Surface energy, work function, mean nearest-neighbour distance and density of states near the Fermi level across films that contain indium, computed values

The values in the table are computed ones: the surface energy, work function, mean nearest-neighbour distance and density of states near the Fermi level of 8 films that contain indium, from PBEsol runs in Quantum ESPRESSO.

```
crystal        crystal structure    film  surface energy (J/m²)  work function (eV)  mean nearest-neighbour distance (Å)  DOS within 0.2 eV of the Fermi level (states/eV per atom)
In2Bi(11-20)            P6_3/mmc  10.8 Å                  0.416               4.064                                 3.17                                                       0.47
TaInS2(11-20)              P-6m2   4.9 Å                  1.270               4.265                                 2.58                                                       0.48
InPd(110)              CsCl type  13.8 Å                  0.962               4.620                                 2.76                                                       0.42
InN(110)               rock salt   6.6 Å                  1.609               4.574                                 2.21                                                       0.19
Li5In4(11-20)              P-3m1   7.1 Å                  0.693               3.956                                 2.85                                                       0.37
In4Au(001)                  Ccce   9.6 Å                  0.703               3.901                                 2.77                                                       0.37
InAg(11-20)              WC type   6.3 Å                  0.618               4.006                                 2.77                                                       0.35
InPd3(100)                I4/mmm   4.1 Å                  1.644               4.818                                 2.70                                                       0.61
```

The largest work function belongs to InPd3(100) (4.818 eV), the smallest work function to In4Au(001) (3.901 eV). There is a tendency in the table: a larger work function mostly comes with a higher surface energy. The tendency does not hold for In2Bi(11-20) and In4Au(001). The work function of In2Bi(11-20) is larger, 4.064 eV compared with 3.901 eV, but its surface energy, 0.416 J/m², is lower than that of In4Au(001), 0.703 J/m².